# Calculated maximum gap near the Fermi level, defect formation energy and outward shift of the neighbours of point defects in crystals that contain gallium

Listed below are 17 point defects in crystals that contain gallium together with their maximum gap near the Fermi level, defect formation energy and outward shift of the neighbours, as calculated with PBEsol using VASP.

```
crystal     crystal structure                                                                        defect  max. gap near the Fermi level (eV)  defect formation energy (eV)  mean outward shift of neighbours (Å)
MgGa2O4                  Imma                           O vacancy (next to 3 Ga and 1 Mg), cell of 27 atoms                                1.40                         5.025                                 −0.03
MgZnGa4O8               F-43m                                           Zn-on-Ga antisite, cell of 28 atoms                                2.25                         3.011                                  0.05
GaIn3As2P2                 Pm                          As vacancy (next to 1 Ga and 3 In), cell of 31 atoms                                0.46                         1.792                                 −0.18
Al2GaN3                Cmc2_1                                            N-on-Ga antisite, cell of 24 atoms                                0.53                         7.337                                  0.02
MgGa4CdO8               F-43m                           O vacancy (next to 3 Ga and 1 Mg), cell of 27 atoms                                0.91                         5.468                                 −0.02
AlGa2In2P5                R3m                             In-on-Ga antisite (site 1 of 2), cell of 30 atoms                                0.97                         0.317                                  0.14
GaBAsP                    R3m  B-on-As antisite, −1.2% biaxial strain in the (0001) plane, cell of 28 atoms                                0.34                         2.429                                 −0.31
Al4GaInN6                  Cm                                    Al vacancy (site 2 of 4), cell of 35 atoms                                1.76                         9.305                                  0.22
AlGa2InP4                Amm2                                           In-on-Al antisite, cell of 32 atoms                                1.16                         0.734                                  0.13
GaAlP2                    R3m                    Ga-on-P antisite (next to 3 Al and 1 Ga), cell of 28 atoms                                0.69                         3.492                                  0.10
AlGaCu2O4               P-3m1                                                  Al vacancy, cell of 31 atoms                                1.00                         9.578                                  0.16
AlGaInN3                 Imm2                                                  In vacancy, cell of 29 atoms                                0.79                         5.808                                  0.08
GaAl3N4                 Pm-3m                                           Ga-on-Al antisite, cell of 32 atoms                                1.74                         2.524                                  0.03
GaInO3                    R-3                                           In-on-Ga antisite, cell of 40 atoms                                1.68                         1.030                                  0.12
Al7GaN8                    Pm                                     N vacancy (site 3 of 8), cell of 31 atoms                                2.74                         6.027                                 −0.02
Al2GaIn2N5                R3m                             In-on-Al antisite (site 1 of 2), cell of 30 atoms                                0.62                         2.691                                  0.20
AlGa3O6                    Cm                                     O vacancy (site 4 of 6), cell of 29 atoms                                2.27                         5.007                                 −0.03
```

Of all entries, the Al vacancy in AlGaCu2O4 shows the highest defect formation energy and the In-on-Ga antisite in AlGa2In2P5 the lowest, with values of 9.578 eV and 0.317 eV. Within this set, the maximum gap near the Fermi level does not follow the defect formation energy in any clear way. Averaged over the 5 crystals that contain phosphorus, the defect formation energy is 1.753 eV. For the remaining crystals the mean is 5.234 eV. All defects are treated as neutral, with energies given for atoms exchanged with the pure elements.